## Summary of maximum shift of a host atom and maximum atomic spin moment for zirconium vacancies

The following table gives the maximum shift of a host atom and maximum atomic spin moment of 11 zirconium vacancies, as calculated in VASP 6.6.1 with PBEsol.

| crystal | crystal structure | defect | max. shift of a host atom (Å) | max. spin moment of an atom (μB) |
|---|---|---|---|---|
| ZrHfO4 | P-4m2 | Zr vacancy, +1% biaxial strain in the (001) plane, cell of 23 atoms | 0.2 | 0.553 |
| Zr3Si3N8 | R3 | Zr vacancy, cell of 27 atoms | 0.4 | 0.386 |
| Zr3Sn3N8 | R-3m | Zr vacancy (6-fold site), cell of 27 atoms | 0.2 | 0.310 |
| Zr3N4 | I-43d | Zr vacancy, cell of 27 atoms | 0.8 | 0.332 |
| ZrTiO4 | I4_1/a | Zr vacancy, cell of 23 atoms | 0.4 | 0.468 |
| ZrNCl | – | Zr vacancy, sheet, cell of 23 atoms | 0.2 | 0.316 |
| Zr3SiO8 | P-43m | Zr vacancy, cell of 47 atoms | 0.3 | 0.500 |
| Zr3HfO8 | P-4m2 | Zr vacancy (site 1 of 2), cell of 47 atoms | 0.2 | 0.537 |
| ZrZnO3 | R3c | Zr vacancy, cell of 39 atoms | 0.5 | 0.311 |
| ZrO2 | P2_1/c | Zr vacancy, cell of 23 atoms | 0.9 | 0.646 |
| Mg2ZrO4 | Imma | Zr vacancy, cell of 27 atoms | 0.3 | 0.611 |

No consistent pattern links the maximum shift of a host atom to the maximum atomic spin moment here. Of the crystals in the table, 7 contain oxygen. Their mean maximum atomic spin moment is 0.518 μB, while the remaining crystals average 0.336 μB.